The following table covers 16 crystals of space group Cm that contain tellurium. It shows their calculated densities, obtained with PBE in VASP 6.6.1. One column needs no calculation at all. The mean atomic mass comes straight from the chemical formula.

\begin{tabular}{lrr}
\hline
crystal & mean atomic mass (u) & density (g/cm³) \\
\hline
Mg5Te3Se2 & 66.23 & 3.525 \\
Zn4TeSeS2 & 66.53 & 4.769 \\
MgCdTeS & 74.09 & 4.168 \\
Mg2ZnCdTe4 & 92.10 & 4.541 \\
Sc2Ge2Te5 & 97.02 & 5.460 \\
Mg2Cd3Te4Se & 97.52 & 4.767 \\
Cd4TeSe3 & 101.77 & 5.387 \\
Zn2CdTe3 & 104.33 & 5.464 \\
ZnHgTeS & 106.41 & 6.299 \\
GeSn2Te2Se & 107.37 & 5.956 \\
Ge3Sn2Te5 & 109.33 & 5.997 \\
Cd4HgTe3S2 & 109.71 & 5.695 \\
Ru3Te5Se & 113.35 & 7.993 \\
GeSnSb4Te8 & 121.37 & 5.831 \\
Bi2Sb2Te3Se3 & 128.12 & 6.391 \\
Ge2Bi2Te5 & 133.47 & 6.564 \\
\hline
\end{tabular}

The mean atomic mass and the density tend to move together. A crystal with a higher mean atomic mass usually has a higher density as well. Cd4HgTe3S2 and ZnHgTeS go against this tendency. Cd4HgTe3S2 has the higher mean atomic mass of the two (109.71 u and 106.41 u), but its density of 5.695 g/cm³ is lower than that of ZnHgTeS, which is 6.299 g/cm³. Although Cd4HgTe3S2 has the heavier atoms, it is the less dense crystal. This follows from the volume per atom, which is 31.99 Å³ for Cd4HgTe3S2 but only 28.05 Å³ for ZnHgTeS. Dividing mass by volume, the extra room gives Cd4HgTe3S2 the lower density. Another exception is Mg2ZnCdTe4 compared with Zn4TeSeS2. Mg2ZnCdTe4 has the higher mean atomic mass, 92.10 u against 66.53 u. Yet its density is lower, 4.541 g/cm³ compared with 4.769 g/cm³. At first sight it is odd that Mg2ZnCdTe4 is less dense than Zn4TeSeS2, since its atoms are heavier. The volume per atom explains it. It is 33.68 Å³ for Mg2ZnCdTe4 and 23.17 Å³ for Zn4TeSeS2. Because density is mass over volume, this difference outweighs the larger mass. For the density, a mean of 4.250 g/cm³ holds for the 4 crystals that contain magnesium, and a mean of 5.984 g/cm³ for the others.